Shown below are 8 crystals of four elements with their mean nearest-neighbour distance and density. All values were calculated with PET-OMat-S using UPET 0.3.1.

```
crystal	structure	mean nearest-neighbour distance (Å)	density (g/cm³)
CsVAs2Te7	C2	2.768	4.38
Co2Ru4WMo	P-6m2	2.605	12.15
Al3GaSb2As2	Amm2	2.559	4.21
Sr3Hf3Al2C2	P-4m2	2.554	6.36
HfTi2C2N	P-3m1	2.191	8.01
CrAlMo4N6	R3	2.082	7.89
Mg3CdSn2O8	Imm2	2.081	5.17
Sc2AlGaO6	R3	1.965	4.41
```

Knowing the density of a crystal in this table says little about its mean nearest-neighbour distance. The density does not settle the mean nearest-neighbour distance, as CsVAs2Te7 and Sc2AlGaO6 show. Their density is close (4.38 g/cm³ against 4.41 g/cm³), while their mean nearest-neighbour distance is 2.768 Å against 1.965 Å.